For 9 crystals of space group P31m, the table gives the effective electron mass and band gap as calculated with PBEsol. The calculations were run in Quantum ESPRESSO. The mean atomic mass in the table is not a result of the calculations. It follows directly from the formula. Calculations of this kind don't show whether all of these crystals can be made, and some of them exist only on paper.

| crystal | electron mass (mₑ) | band gap (eV) | mean atomic mass (u) |
|---|---|---|---|
| Ga6P5N | 0.12 | 0.637 | 48.93 |
| GeSn5C6 | 0.13 | 1.248 | 61.52 |
| Y3AlIn2N6 | 0.16 | 0.714 | 50.62 |
| Al3Ga3Sb2As3P | 0.18 | 0.879 | 65.78 |
| ScGa3In2N6 | 0.19 | 1.454 | 47.32 |
| NaCu3Ag2Cl6 | 0.25 | 0.562 | 53.51 |
| ScAl3In2N6 | 0.30 | 2.121 | 36.63 |
| Sc2Al3InN6 | 0.34 | 2.583 | 30.81 |
| Sc5AlN6 | 0.43 | 0.605 | 27.98 |

Sc5AlN6 has the largest effective electron mass in the table, 0.43 mₑ, and Ga6P5N the smallest, 0.12 mₑ. Crystals with a higher mean atomic mass mostly have a smaller effective electron mass. Al3Ga3Sb2As3P and Ga6P5N go against this. The mean atomic mass of Al3Ga3Sb2As3P is higher (65.78 u against 48.93 u), but its effective electron mass is larger than that of Ga6P5N (0.18 mₑ against 0.12 mₑ). The 4 crystals that contain scandium have a mean effective electron mass of 0.32 mₑ, the others one of 0.17 mₑ.